### Calculated work function and density of states near the Fermi level of films with (100) faces

For 6 films with (100) faces, the work function and density of states near the Fermi level were calculated with PW91, using SIESTA. The results are given in the table below. Before these calculations, the structures were relaxed with LDA.

\begin{tabular}{lrrrr}
\hline
crystal & crystal structure & film & work function (eV) & DOS within 0.2 eV of the Fermi level (states/eV per atom) \\
\hline
NiPtSiGe(100) & P2\_1 & 10.8 Å & 4.686 & 0.39 \\
TiTaSi4(100) & Pmma & 7.1 Å & 4.308 & 0.42 \\
Si2Ge3C(100) & Imm2 & 5.5 Å & 4.839 & 0.38 \\
NiCu4(100) & C2/m & 10.7 Å & 4.509 & 0.48 \\
La3Sn7(100) & Cmmm & 6.8 Å & 3.472 & 0.60 \\
Zr6CN5(100) & C2/m & 4.8 Å & 2.372 & 0.45 \\
\hline
\end{tabular}

Of the crystals in the table, Si2Ge3C(100) has the largest work function, at 4.839 eV, and Zr6CN5(100) has the smallest, at 2.372 eV. In most cases, a higher density of states near the Fermi level goes together with a smaller work function. Comparing NiCu4(100) with TiTaSi4(100) shows an exception. The density of states near the Fermi level of NiCu4(100) is higher (0.48 states/eV per atom against 0.42 states/eV per atom), while its work function is larger (4.509 eV against 4.308 eV). Taking the 3 crystals that contain silicon as one group, their mean work function is 4.611 eV. The remaining crystals have a mean of 3.451 eV.